Calculations with the unnamed code at the r2SCAN level furnish the density of states near the Fermi level and formation energy of the 17 crystals of space group Amm2 collected in the following table.

```
crystal      DOS within 0.2 eV of the Fermi level (states/eV per atom)  formation energy (eV/atom)
Zr3HfCN3                                                           0.3                       −1.76
TiTaNbN3                                                           0.5                       −1.40
TiTa2N3                                                            0.5                       −1.39
Ta2VN3                                                             0.1                       −1.29
TaNbVN3                                                            0.1                       −1.29
HfNb3CN3                                                           0.3                       −1.25
TaNb2P3                                                            0.2                       −1.07
Ta2NbCN2                                                           0.2                       −1.05
TaNbRuN3                                                           0.3                       −0.67
Sr4Ga2PN                                                           0.4                       −0.59
Al3NiCuRu                                                          0.5                       −0.39
Al2In2As3N                                                         0.1                       −0.39
Ta2Co4Si3Ge                                                        0.4                       −0.32
TiAl4W                                                             0.6                       −0.24
WMoSi2Ge2                                                          0.1                       −0.16
Mo6BC3                                                             0.5                        0.10
Cu3Au3Bi2                                                          0.4                        0.12
```

As far as these crystals are concerned, the density of states near the Fermi level and the formation energy seem to vary independently. If one separates the 10 crystals that contain nitrogen from the others, the mean formation energy is −1.11 eV/atom in the first group and −0.28 eV/atom in the second. The formation energy is highest for Cu3Au3Bi2, with 0.12 eV/atom, and lowest for Zr3HfCN3, with −1.76 eV/atom.